## Table of densities of states near the Fermi level for crystals of space group P-3m1 that contain carbon

The 11 crystals of space group P-3m1 that contain carbon in the table are listed with their densities of states near the Fermi level. These were obtained from calculations with r2SCAN in VASP. The structures used here are those relaxed with PBE. The mean atomic mass requires no calculation beyond the formula.

| crystal | DOS within 0.2 eV of the Fermi level (states/eV per atom) | mean atomic mass (u) |
|---|---|---|
| LiAgB2C2 | 0.05 | 27 |
| Hf2TiC3 | 0.12 | 73 |
| ZrHf2CN2 | 0.26 | 81 |
| TaNb2C3 | 0.33 | 67 |
| HfNb2CN2 | 0.35 | 67 |
| ZrNb2CN2 | 0.37 | 53 |
| Ti2CN | 0.37 | 30 |
| Rb4CoAuC4 | 0.41 | 65 |
| TiNb2CN2 | 0.43 | 46 |
| MgAu2C2 | 0.50 | 88 |
| Nb4CS2N | 0.52 | 58 |

Highest value of density of states near the Fermi level: Nb4CS2N, 0.52 states/eV per atom. Lowest value: LiAgB2C2, 0.05 states/eV per atom. In this table, the mean atomic mass and the density of states near the Fermi level show no clear relation. Series with one element going down a group: TiNb2CN2 0.43 states/eV per atom, ZrNb2CN2 0.37 states/eV per atom, HfNb2CN2 0.35 states/eV per atom. The density of states near the Fermi level falls throughout. The 3 crystals that contain hafnium have a mean density of states near the Fermi level of 0.24 states/eV per atom. The others have a mean of 0.37 states/eV per atom.